Comparison of silicon vacancies by calculated maximum shift of a host atom and outward shift of the neighbours

The table reports maximum shift of a host atom and outward shift of the neighbours for 14 silicon vacancies. These values were not measured but calculated, with Tersoff in LAMMPS 22 Jul 2025.

| crystal | crystal structure | defect | max. shift of a host atom (Å) | mean outward shift of neighbours (Å) |
|---|---|---|---|---|
| Si11C | Pm | Si vacancy (site 8 of 11), cell of 23 atoms | 0.5 | 0.341 |
| SiGe | I-4m2 | Si vacancy (next to 4 Si), −0.8% biaxial strain in the (001) plane, cell of 29 atoms | 0.2 | 0.214 |
| Si7Ge3 | C2 | Si vacancy (site 3 of 4), cell of 29 atoms | 0.2 | 0.191 |
| Si3Ge5 | R3m | Si vacancy (site 2 of 3), cell of 31 atoms | 0.1 | 0.128 |
| Si15Ge | Cm | Si vacancy (site 14 of 15), cell of 47 atoms | 0.4 | 0.127 |
| Si13Ge | R3m | Si vacancy (site 3 of 13), cell of 41 atoms | 0.6 | -0.074 |
| Si5C3 | P-43m | Si vacancy (next to 4 Si), cell of 31 atoms | 0.1 | -0.093 |
| Si5Ge | Imm2 | Si vacancy (next to 4 Si), cell of 29 atoms | 0.6 | -0.101 |
| SiGe7 | R3 | Si vacancy, cell of 31 atoms | 1.1 | -0.347 |
| Si5C | I-4m2 | Si vacancy (site 1 of 3), cell of 29 atoms | 0.5 | -0.374 |
| Si7Ge | Pm | Si vacancy (site 4 of 7), cell of 31 atoms | 1.1 | -0.458 |
| Si3Ge2 | Imm2 | Si vacancy (next to 1 Ge and 3 Si), cell of 29 atoms | 2.4 | -0.576 |
| SiGe2 | C2/m | Si vacancy (next to 2 Ge and 2 Si), cell of 35 atoms | 2.4 | -0.588 |
| Si2Ge | P-3m1 | Si vacancy (next to 1 Ge and 3 Si), cell of 23 atoms | 2.4 | -0.591 |

The largest outward shift of the neighbours in the table is found for the Si vacancy in Si11C (0.341 Å), and the smallest outward shift of the neighbours for the Si vacancy in Si2Ge (-0.591 Å). Crystals with a larger outward shift of the neighbours tend to have a smaller maximum shift of a host atom. An exception to this tendency is provided by the Si vacancy in Si11C and the Si vacancy in Si5C3: the Si vacancy in Si11C has the larger outward shift of the neighbours of the two (0.341 Å against -0.093 Å), yet its maximum shift of a host atom (0.5 Å) is larger than that of the Si vacancy in Si5C3 (0.1 Å).